### Computed volume per atom, density and density of states near the Fermi level for a set of crystals of space group P4/mmm

Calculations with LDA, carried out in GPAW 26.7.0, gave the volume per atom, density and density of states near the Fermi level of 18 crystals of space group P4/mmm shown in the table. Unlike the other columns, the mean atomic mass was derived from the chemical formula rather than from the calculations.

| crystal | volume per atom (Å³) | density (g/cm³) | DOS within 0.2 eV of the Fermi level (states/eV per atom) | mean atomic mass (u) |
|---|---|---|---|---|
| TiTaCN | 9.995 | 10.584 | 0.350 | 63.7 |
| AlCuPd2 | 13.048 | 9.652 | 0.176 | 75.8 |
| ScTiN2 | 9.862 | 5.087 | 0.278 | 30.2 |
| NbRh | 15.003 | 10.836 | 0.796 | 97.9 |
| CaPd5Se | 16.143 | 9.569 | 0.353 | 93.0 |
| AgAu | 16.407 | 15.426 | 0.229 | 152.4 |
| TaNbRu6 | 13.954 | 13.094 | 1.105 | 110.0 |
| PtRu | 13.822 | 17.790 | 1.295 | 148.1 |
| Hg2TeSe | 24.285 | 10.389 | 0.512 | 151.9 |
| NbAlRu2 | 14.044 | 9.519 | 0.309 | 80.5 |
| TiTaCo6 | 10.982 | 11.008 | 1.095 | 72.8 |
| Sr2NbPbO6 | 14.066 | 6.745 | 0.087 | 57.1 |
| Al3Cu2Ir | 12.721 | 8.708 | 0.333 | 66.7 |
| HfTaCN | 10.950 | 14.614 | 0.307 | 96.4 |
| MnNiAg2 | 13.912 | 9.829 | 0.587 | 82.3 |
| TiMoCN | 9.557 | 7.377 | 0.496 | 42.5 |
| NbAg2Rh | 15.649 | 10.918 | 1.004 | 102.9 |
| TiTaN2 | 9.714 | 10.975 | 0.405 | 64.2 |

Crystals with a higher density generally had a higher mean atomic mass, although the trend was not strict. The trend was broken by TiTaN2 and CaPd5Se: although the density was higher for TiTaN2 (10.975 g/cm³) than for CaPd5Se (9.569 g/cm³), the mean atomic mass of TiTaN2 was lower, at 64.2 u against 93.0 u. Although the atoms of CaPd5Se are heavier, it is the less dense of the two because they take up more room, with a volume per atom of 16.143 Å³ against 9.714 Å³ for TiTaN2. An additional deviation was observed between TiTaCN and NbAlRu2. Compared with NbAlRu2, TiTaCN showed a higher density (10.584 g/cm³ against 9.519 g/cm³), while its mean atomic mass was lower (63.7 u against 80.5 u). NbAlRu2 has heavier atoms than TiTaCN but is still less dense. The reason is that its atoms take up more room, at 14.044 Å³ per atom compared with 9.995 Å³. For the 3 crystals that contain ruthenium, the density averaged 13.468 g/cm³. The other crystals averaged 10.114 g/cm³.